The minimum direct gap, electron affinity and ionisation energy below were calculated for 8 single layers with r2SCAN, using GPAW 26.7.0. The structures used here were relaxed with LDA in advance.

```
crystal   minimum direct gap (eV)  electron affinity (eV)  ionisation energy (eV)
SnSb2Te4                      0.8                    4.06                     4.8
SnBi2Te4                      1.0                    4.15                     5.1
Sc2SnTe4                      1.0                    4.53                     5.1
ZrSnS4                        1.4                    6.21                     6.8
HfSnS4                        1.5                    6.15                     6.8
GaSBr                         1.9                    4.72                     6.5
WMoS4                         2.0                    4.03                     6.0
ZnCd3Cl8                      5.0                    3.15                     8.1
```

Of all entries, ZnCd3Cl8 has the highest ionisation energy (8.1 eV) and SnSb2Te4 the lowest (4.8 eV). The minimum direct gap is mostly larger where the ionisation energy is higher. Against this tendency, the ionisation energy of ZrSnS4 exceeds that of WMoS4 (6.8 eV against 6.0 eV), while its minimum direct gap is smaller: 1.4 eV against 2.0 eV. The 3 entries that contain tellurium average 5.0 eV in ionisation energy, against 6.8 eV for all other entries.